Elastic constant C33, transverse speed of sound and minimum direct gap computed for crystals that contain tellurium

For 7 crystals that contain tellurium, the table reports elastic constant C33, transverse speed of sound and minimum direct gap as obtained from calculations with PW91. These calculations were carried out in SIESTA.

\begin{tabular}{lrrrr}
\hline
crystal & structure & C33 (GPa) & transverse speed of sound (km/s) & minimum direct gap (eV) \\
\hline
TlBiTe2 & R-3m & 36.5 & 1.509 & 0.484 \\
NaBiTe2 & R-3m & 43.2 & 1.679 & 1.335 \\
HgCdTe2 & P3m1 & 63.1 & 1.429 & 0.153 \\
LiBiTe2 & R-3m & 43.4 & 1.733 & 1.085 \\
MgCdTe2 & P3m1 & 60.2 & 1.593 & 1.271 \\
KBiTe2 & R-3m & 42.9 & 1.637 & 1.259 \\
Mg3TeSeS & P3m1 & 72.1 & 2.273 & 1.485 \\
\hline
\end{tabular}

The transverse speed of sound ranges from 1.429 km/s for HgCdTe2 to 2.273 km/s for Mg3TeSeS. Crystals with a larger minimum direct gap tend to have a higher transverse speed of sound. A counterexample is found in MgCdTe2 and LiBiTe2. With 1.271 eV against 1.085 eV, MgCdTe2 has the larger minimum direct gap. With 1.593 km/s against 1.733 km/s, its transverse speed of sound is still lower than that of LiBiTe2.